For 7 crystals of space group P-4m2 we calculated the volume per atom and density with SOGGA in VASP, and the table collects those values. The mean atomic mass column is just worked out from the formula of each crystal.

```
crystal      volume per atom (Å³)  mean atomic mass (u)  density (g/cm³)
MgBeSe2                     21.05                 47.81              3.8
NbV5Ni2                     12.82                 58.13              7.5
Nb5VNi2                     15.22                 79.11              8.6
In3AgAs2Se2                 27.50                 95.01              5.7
In3AgSb2Se2                 30.53                106.72              5.8
GaInSb2                     31.18                107.02              5.7
MgHgTe2                     33.61                120.02              5.9
```

So volume per atom and mean atomic mass tend to rise together, and a larger volume per atom generally means a higher mean atomic mass. If you compare MgBeSe2 with NbV5Ni2, it goes against the trend. MgBeSe2 has the larger volume per atom (21.05 Å³ against 12.82 Å³), and still its mean atomic mass (47.81 u) is lower than that of NbV5Ni2 (58.13 u).

The volume per atom spans from 12.82 Å³ for NbV5Ni2 up to 33.61 Å³ for MgHgTe2. For the volume per atom, the 3 crystals that contain indium give a mean of 29.74 Å³, and all the others a mean of 20.68 Å³.